Minimum direct gap and effective electron mass of crystals of three elements

For 10 crystals of three elements, the table gives minimum direct gap and effective electron mass as calculated with optB86b-vdW in VASP 6.6.1. The crystal structures come from an earlier relaxation with rev-vdW-DF2.

| crystal | minimum direct gap (eV) | electron mass (mₑ) |
|---|---|---|
| MgSnS2 (P4mm) | 1.240 | 0.366 |
| AlB2N3 (Cm) | 2.983 | 0.962 |
| AlBP2 (Pmm2) | 0.850 | 0.435 |
| B6SbN5 (R32) | 1.045 | 0.751 |
| B6PN5 (R32) | 1.995 | 0.760 |
| AlBAs2 (Pmm2) | 0.767 | 0.409 |
| InB7N8 (Cmm2) | 2.676 | 0.750 |
| WMoTe4 (P-6m2) | 0.899 | 0.484 |
| B6AsN5 (R32) | 1.729 | 0.754 |
| MoTeSe (C2/m) | 0.954 | 0.565 |

The effective electron mass ranges from 0.366 mₑ for MgSnS2 to 0.962 mₑ for AlB2N3. A larger effective electron mass tends to go with a larger minimum direct gap. Exceptions exist. For WMoTe4, the effective electron mass is 0.484 mₑ and the minimum direct gap 0.899 eV, for MgSnS2 they are 0.366 mₑ and 1.240 eV, so the effective electron mass of WMoTe4 is larger while its minimum direct gap is smaller. B6SbN5 and InB7N8 have nearly the same effective electron mass, 0.751 mₑ and 0.750 mₑ, but clearly different minimum direct gaps, 1.045 eV and 2.676 eV.